**Calculated values of ionisation energy and minimum direct gap across films with (101) faces**

This table collects the calculated ionisation energy and minimum direct gap of 15 films with (101) faces. The unnamed code serves for all calculations, which use r2SCAN.

\begin{tabular}{lrrrr}
\hline
crystal & crystal structure & film & ionisation energy (eV) & minimum direct gap (eV) \\
\hline
BiVO4(101) & I4\_1/a & 9.3 Å & 6.4 & 2.97 \\
SrAlGaS4(101) & P4/nbm & 9.2 Å & 6.3 & 3.01 \\
TiO2(101) & P4\_2/mnm & 9.9 Å & 7.0 & 2.53 \\
HfO2(101) & P4\_2/nmc & 5.8 Å & 6.9 & 5.05 \\
ZrO2(101) & P4\_2/nmc & 8.8 Å & 7.1 & 4.33 \\
ZrSO(101) & P4/nmm & 9.3 Å & 5.6 & 1.66 \\
Si2Sn(101) & I4\_1/amd & 8.0 Å, H-capped & 4.6 & 1.05 \\
SrB2C2(101) & I4/mcm & 8.9 Å & 3.6 & 0.60 \\
CaWO4(101) & I4\_1/a & 4.7 Å & 7.6 & 5.60 \\
LaClO(101) & P4/nmm & 14.2 Å & 6.4 & 4.53 \\
HfGeO4(101) & I4\_1/a & 13.2 Å & 6.5 & 4.21 \\
SiO2(101) & P4\_12\_12 & 4.1 Å & 8.7 & 6.41 \\
Mg4SiGe(101) & P4/mmm & 7.2 Å & 3.4 & 0.99 \\
SrAlGaSe4(101) & P4/nbm & 9.6 Å & 6.0 & 2.45 \\
Ba3Lu2O6(101) & I4/mmm & 8.4 Å & 4.2 & 3.08 \\
\hline
\end{tabular}

Of all entries, SiO2(101) shows the largest minimum direct gap, at 6.41 eV, while SrB2C2(101) shows the smallest minimum direct gap, at 0.60 eV. The ionisation energy and the minimum direct gap follow a common trend: where the ionisation energy is higher, the minimum direct gap is usually larger too. Compared with LaClO(101), TiO2(101) has a higher ionisation energy (7.0 eV against 6.4 eV), yet a smaller minimum direct gap (2.53 eV against 4.53 eV), contrary to the trend. For the 10 entries that contain oxygen, the average minimum direct gap comes to 4.04 eV, while the remaining entries average 1.62 eV.